Computed gap between filled and empty levels, outward shift of the neighbours, maximum shift of a host atom and defect formation energy for point defects in crystals that contain aluminium

The gap between filled and empty levels, outward shift of the neighbours, maximum shift of a host atom and defect formation energy shown here for 6 point defects in crystals that contain aluminium come from PBEsol calculations run in VASP.

```
crystal,crystal structure,defect,gap between filled and empty levels (eV),mean outward shift of neighbours (Å),max. shift of a host atom (Å),defect formation energy (eV)
Al2GaInP4,Pm,"P-on-Ga antisite, cell of 32 atoms",0.5,0.03,0.1,2.404
Al2Ga2InN5,R3m,"N vacancy (site 3 of 5), cell of 29 atoms",0.0,-0.03,0.0,4.016
Al6AsP5,P-4m2,"P-on-As antisite, cell of 48 atoms",1.3,-0.06,0.1,-0.315
AlInAsP,Pmm2,"P-on-As antisite, cell of 32 atoms",1.1,-0.06,0.1,-0.157
AlInO3,P6_3/mmc,"Al-on-In antisite, cell of 30 atoms",2.2,-0.19,0.2,-3.199
Al3In4As2P5,R3m,"As vacancy (next to 3 Al and 1 In), cell of 41 atoms",0.0,-0.28,0.7,3.604
```

On the whole, a higher defect formation energy goes along with a smaller gap between filled and empty levels in this table.

These are neutral defects, with energies given for exchange of atoms with the pure elements.